For 6 crystals of space group P-6, I calculated the effective electron mass, band gap and density with PBEsol in VASP 6.6.1. The results are in the table below. The mean atomic mass follows from the formula alone and was not calculated. As a rule, the band gaps from PBEsol fall below the measured values.

| crystal | mean atomic mass (u) | electron mass (mₑ) | band gap (eV) | density (g/cm³) |
|---|---|---|---|---|
| La2I3Br3 | 112.3 | 1.8 | 2.604 | 5.532 |
| Zr3Ge3N8 | 43.1 | 0.3 | 1.479 | 4.881 |
| Sr6AlInN6 | 53.7 | 0.2 | 0.434 | 4.579 |
| Zr3Si3N8 | 33.6 | 0.5 | 2.049 | 4.122 |
| BaSrH3NO6 | 28.2 | 2.7 | 2.737 | 3.923 |
| Mg4AsBr4Cl | 52.7 | 0.3 | 1.847 | 3.187 |

There is a general tendency for the band gap to be larger where the effective electron mass is larger. The band gap ranges from 0.434 eV for Sr6AlInN6 to 2.737 eV for BaSrH3NO6.